**Lattice parameter a and formation energy across a set of crystals of space group Pmm2**

For 10 crystals of space group Pmm2, the table gives the lattice parameter a and formation energy obtained from r2SCAN+SOC calculations in the unnamed code. The column of mean atomic mass needs no calculation, since it follows from the formula.

```
crystal	a (Å)	formation energy (eV/atom)	mean atomic mass (u)
WMoSiN	2.78	-0.1051	80.5
AlGa3Sb3P	4.22	-0.2852	79.1
Ta2NbRuN4	2.95	-0.7950	76.5
TaMoCN	2.84	-0.7590	75.7
TiTa2NbN4	2.93	-1.3847	69.8
TaNbN2	2.88	-1.3354	75.5
WMoSiGe	3.17	-0.0017	95.1
TaMoN2	2.86	-0.8730	76.2
Ta2NbVN4	2.90	-1.2930	70.2
ZrNb3N4	3.02	-1.4347	53.2
```

Across this set, the mean atomic mass does not follow the lattice parameter a in any clear way. Averaged over the 6 crystals that contain tantalum, the lattice parameter a comes to 2.89 Å. For the others the mean is 3.30 Å.